# Results: volume per atom and density for crystals that contain lanthanum

For 9 crystals that contain lanthanum I calculated the volume per atom and density with PBEsol, using SIESTA. The results are in the table. I did not calculate the mean atomic mass. It is fixed by the formula of each crystal.

| crystal | structure | mean atomic mass (u) | volume per atom (Å³) | density (g/cm³) |
|---|---|---|---|---|
| LaPd3 | Cu3Au type | 115 | 17.99 | 10.57 |
| La3Ag3AuSn4 | Cm | 128 | 24.54 | 8.69 |
| LaPd2Ge2 | I4/mmm | 99 | 19.12 | 8.63 |
| La2Bi | I4/mmm | 162 | 33.34 | 8.08 |
| LaI3 | Fm-3m | 130 | 33.08 | 6.52 |
| LaScTaNbO8 | P2 | 49 | 12.54 | 6.46 |
| LaNbO4 | I4_1/a | 49 | 13.87 | 5.90 |
| LaS | NiAs type | 85 | 25.43 | 5.58 |
| SrLa | P4/mmm | 113 | 41.29 | 4.55 |

As a rule in this table, a larger volume per atom goes together with a higher mean atomic mass. I note LaS against LaPd3 as an exception: the volume per atom is 25.43 Å³ vs. 17.99 Å³, so the volume per atom of LaS is larger, while its mean atomic mass, 85 u, is lower than the 115 u I get for LaPd3. I get the largest volume per atom for SrLa, at 41.29 Å³, and the smallest volume per atom for LaScTaNbO8, at 12.54 Å³.